# Density and Poisson's ratio of crystals of space group I4/mmm that contain tellurium

We calculate the density and Poisson's ratio of 6 crystals of space group I4/mmm that contain tellurium with PBEsol in VASP, and the following table reports the results.

```
crystal,density (g/cm³),Poisson's ratio
Ge3Te2Se,6.268,0.19
SnPb4Te5,7.979,0.24
Sn4PbTe4Se,6.913,0.26
Pb4TeSe2S,8.171,0.27
Bi2TeO2,9.646,0.29
ZnPb2TeSe2,7.994,0.33
```

The density and the Poisson's ratio largely move together: where the density is higher, the Poisson's ratio is usually higher too. One exception concerns SnPb4Te5 and Sn4PbTe4Se: SnPb4Te5 has the higher density, 7.979 g/cm³ compared with 6.913 g/cm³, but its Poisson's ratio, 0.24, is lower than the 0.26 of Sn4PbTe4Se. For the density, Bi2TeO2 marks the upper end of the table at 9.646 g/cm³, and Ge3Te2Se marks the lower end at 6.268 g/cm³. The density hardly separates SnPb4Te5 from ZnPb2TeSe2 (7.979 g/cm³ against 7.994 g/cm³), but the Poisson's ratio does: 0.24 for SnPb4Te5, 0.33 for ZnPb2TeSe2.